Maximum atomic spin moment and maximum gap near the Fermi level of carbon-doped crystals

Using CP2K at the PBE level, we obtained the maximum atomic spin moment and maximum gap near the Fermi level of 14 carbon-doped crystals, as listed below. The crystal structures used here had previously been relaxed with PBEsol.

| crystal | crystal structure | defect | max. spin moment of an atom (μB) | max. gap near the Fermi level (eV) |
|---|---|---|---|---|
| Hf3Si3N8 | R3 | C-doped, cell of 28 atoms | 0.827 | 1.48 |
| AlN | zinc blende | C-doped, cell of 32 atoms | 0.494 | 2.48 |
| YScAl4N6 | Cm | C-doped, cell of 36 atoms | 0.671 | 1.60 |
| GaAl3N4 | P-43m | C-doped, cell of 32 atoms | 0.473 | 2.65 |
| Sc2Al3InN6 | P31m | C-doped, cell of 36 atoms | 0.526 | 2.08 |
| Al2GaInN4 | P-42m | C-doped, cell of 32 atoms | 0.524 | 1.17 |
| Si3Ge3N8 | C2 | C-doped, cell of 28 atoms | 0.721 | 1.41 |
| Si2GeN4 | P2_1/m | C-doped, cell of 28 atoms | 0.829 | 2.36 |
| AlBN2 | P-4m2 | C-doped, cell of 32 atoms | 0.625 | 1.58 |
| Si3N4 | P31c | C-doped, cell of 28 atoms | 0.853 | 3.14 |
| Ge3N4 | P31c | C-doped, cell of 28 atoms | 0.924 | 1.22 |
| TiSi5N8 | Pm | C-doped, cell of 28 atoms | 0.786 | 1.19 |
| Ge3Sn3N8 | P-6 | C-doped, cell of 28 atoms | 0.810 | 0.46 |
| Zr3Si3N8 | R3 | C-doped, cell of 28 atoms | 0.762 | 1.17 |

Among the crystals listed, the largest maximum atomic spin moment is found for C-doped Ge3N4, at 0.924 μB, while C-doped GaAl3N4 has the smallest, at 0.473 μB. Within this set, the maximum atomic spin moment shows no evident dependence on the maximum gap near the Fermi level. A mean maximum atomic spin moment of 0.552 μB is found for the 6 crystals that contain aluminium, and one of 0.814 μB for all others.